## A comparison of bulk modulus and density across crystals of space group P4/m

The following table lists 9 crystals of space group P4/m together with their bulk modulus and density, values that were obtained from PET-OMAD-S calculations carried out in UPET 0.3.1. Whereas the other quantities were calculated, the mean atomic mass is obtained directly from the formula of each crystal.

\begin{tabular}{lrrr}
\hline
crystal & bulk modulus (GPa) & mean atomic mass (u) & density (g/cm³) \\
\hline
Li2TaPO6 & 188.37 & 32.2 & 5.6 \\
Li2TaAsO6 & 169.41 & 36.6 & 5.9 \\
Li2TaNbO6 & 149.90 & 38.4 & 5.7 \\
Li2WSnO6 & 143.89 & 41.2 & 6.1 \\
Li2TaSbO6 & 154.34 & 41.3 & 6.1 \\
Y4Pd4SiBi & 91.41 & 101.8 & 8.1 \\
Y4GaPd4Bi & 87.24 & 106.0 & 8.3 \\
Cs2GeSnI6 & 18.22 & 121.9 & 4.8 \\
Cs2SnPbI6 & 16.45 & 135.3 & 4.9 \\
\hline
\end{tabular}

- The highest bulk modulus in the table is found for Li2TaPO6, namely 188.37 GPa, and the lowest for Cs2SnPbI6, namely 16.45 GPa.
- Looking across the table, the mean atomic mass is mostly lower where the bulk modulus is higher, even if this does not hold for every pair of crystals.
- An exception can be seen in Li2TaSbO6 compared with Li2TaNbO6, since Li2TaSbO6 has a higher bulk modulus (154.34 GPa as opposed to 149.90 GPa) but a higher mean atomic mass (41.3 u as opposed to 38.4 u).
- The series Li2TaPO6 188.37 GPa, Li2TaAsO6 169.41 GPa, Li2TaSbO6 154.34 GPa replaces one element by its heavier counterparts in the same group, and with each replacement the bulk modulus decreases.
- The 5 crystals that contain oxygen have a mean bulk modulus of 161.18 GPa, while the remaining ones have a mean of 53.33 GPa.